Density and volume per atom were calculated for 21 crystals of two elements with PET-OMAD-S in UPET and are collected below. Note on mean atomic mass: derived from the formula only.

| crystal | structure | density (g/cm³) | mean atomic mass (u) | volume per atom (Å³) |
|---|---|---|---|---|
| TiO2 | P4_2/nmc | 4.6 | 26.62 | 9.636 |
| WN | rock salt | 16.4 | 98.92 | 10.040 |
| In2O3 | Pbcn | 7.5 | 55.53 | 12.374 |
| NiSi2 | fluorite | 4.9 | 38.29 | 13.081 |
| CuPt | Pmmn | 16.1 | 129.31 | 13.355 |
| TiPt | R-3m | 13.3 | 121.47 | 15.192 |
| ZnAl | R-3m | 5.0 | 46.18 | 15.311 |
| MoGe | WC type | 9.0 | 84.29 | 15.525 |
| W5Mo2 | Fmmm | 16.9 | 158.73 | 15.605 |
| ZnAl | WC type | 4.9 | 46.18 | 15.635 |
| Ta2W | Fmmm | 17.9 | 181.91 | 16.911 |
| Zn3P2 | P4_2/nmc | 4.8 | 51.62 | 17.906 |
| Nb2O5 | I4/mmm | 3.3 | 37.97 | 18.824 |
| AgSe | rock salt | 7.9 | 93.42 | 19.541 |
| TiGe | P6_3/mmc | 4.8 | 60.25 | 20.930 |
| CaAl2 | I4/mmm | 2.4 | 31.35 | 21.788 |
| Ga2Se3 | Cc | 5.1 | 75.27 | 24.324 |
| Zr5Te4 | I4/m | 7.3 | 107.39 | 24.392 |
| Te3Se5 | Pm-3m | 6.4 | 97.21 | 25.027 |
| In4Sn | C2/m | 7.4 | 115.60 | 25.773 |
| ScSb | P6_3/mmc | 4.6 | 83.36 | 30.231 |

Crystals with a higher mean atomic mass mostly have a higher density as well. Exception: ScSb has the higher mean atomic mass (83.36 u vs 46.18 u for ZnAl (R-3m)), but its density is lower (4.6 g/cm³ vs 5.0 g/cm³). ScSb is the less dense of the two even though its atoms are heavier. The reason is space: the volume per atom is 30.231 Å³ for ScSb, against 15.311 Å³ for ZnAl (R-3m).